Table of lattice parameter a, density and formation energy for crystals of space group P3m1 that contain carbon

Consider 7 crystals of space group P3m1 that contain carbon. For each of them, lattice parameter a, density and formation energy were calculated with optB88-vdW, using CP2K 2026.2, and the results are collected in the table.

```
crystal      a (Å)  density (g/cm³)  formation energy (eV/atom)
Si3Ge5Pb3C    4.12              5.9                        0.42
AlWC2         3.31              7.7                        0.13
ZrTa3Al2C2    3.14              9.8                       -0.65
Ta2Si4Ge3C3   3.11              6.8                        0.17
HfW2CN2       3.07             15.0                       -0.63
TiTaCN        3.06              9.7                       -1.03
SiGe7C8       3.02              4.9                        0.68
```

Density and formation energy tend to move in opposite directions here, a higher density mostly coming with a lower formation energy. Against the tendency, HfW2CN2 combines a higher density than TiTaCN (15.0 g/cm³ against 9.7 g/cm³) with a formation energy that is higher (-0.63 eV/atom against -1.03 eV/atom).